Data set on arsenic-doped crystals that contain nitrogen, with change in volume per atom, density of states near the Fermi level and distance to the site's neighbours

The values below were calculated, not measured. They cover change in volume per atom, density of states near the Fermi level and distance to the site's neighbours for 11 arsenic-doped crystals that contain nitrogen and were obtained with r2SCAN in the unnamed plane-wave code.

```
crystal	crystal structure	defect	change in volume (%)	DOS within 0.4 eV of the Fermi level (states/eV per atom)	mean distance to neighbours (Å)
MoN	WC type	As-doped, cell of 36 atoms	3.9	0.509	2.396
Hf8CN4	R-3m	As-doped, cell of 26 atoms	4.5	0.414	2.474
TaWN2	Pmm2	As-doped, cell of 24 atoms	5.3	0.362	2.405
HfTiNbN3	Imm2	As-doped, cell of 30 atoms	5.0	0.361	2.463
Ti3CN2	C2/m	As-doped, cell of 36 atoms	4.2	0.348	2.358
HfN	rock salt	As-doped, cell of 54 atoms	2.5	0.291	2.471
Y4TaN5	I4	As-doped, cell of 40 atoms	3.7	0.233	2.611
Ti6C5N	C2/m	As-doped, cell of 36 atoms	3.8	0.213	2.357
Sc3GeN2	P6_3/mmc	As-doped, cell of 36 atoms	4.0	0.203	2.507
NbN	WC type	As-doped, cell of 36 atoms	0.4	0.121	2.381
TaN	WC type	As-doped, cell of 36 atoms	3.6	0.044	2.384
```

At the top of the range in change in volume per atom stood As-doped TaWN2 with 5.3 %, and at the bottom As-doped NbN with 0.4 %. Where the change in volume per atom was larger, the density of states near the Fermi level was mostly higher too. As-doped HfTiNbN3 and As-doped MoN did not fit the tendency. As-doped HfTiNbN3 had the larger change in volume per atom, 5.0 % against 3.9 %, and still the lower density of states near the Fermi level, 0.361 states/eV per atom against 0.509 states/eV per atom.